## Shear modulus and bulk modulus in a set of crystals that contain barium

This table covers shear modulus and bulk modulus for 9 crystals that contain barium. The numbers come from calculations. They were run in the unnamed code with PBE.

| crystal | shear modulus (GPa) | bulk modulus (GPa) |
|---|---|---|
| BaS2 (C2/c) | 14 | 35 |
| Ba3SrO4 (Pm-3m) | 39 | 72 |
| BaSrHf2O6 (P4/mmm) | 97 | 157 |
| Ba3Sr (Fm-3m) | 6 | 9 |
| Ba2ScSbO6 (Fm-3m) | 89 | 136 |
| Ba4TaNbAl2O12 (I4/mmm) | 102 | 154 |
| BaNb2PbO6 (P4/mmm) | 63 | 173 |
| BaCa4Si3 (P4/mmm) | 24 | 37 |
| Ba2GaSbO6 (P4/mmm) | 85 | 125 |

Among these crystals, BaNb2PbO6 has the highest bulk modulus. Ba3Sr has the lowest one. A higher bulk modulus mostly goes with a higher shear modulus. The link is not strict. BaNb2PbO6 and Ba2ScSbO6 break this trend. BaNb2PbO6 has the higher bulk modulus of the two, 173 GPa against 136 GPa. Yet its shear modulus is lower: 63 GPa against 89 GPa.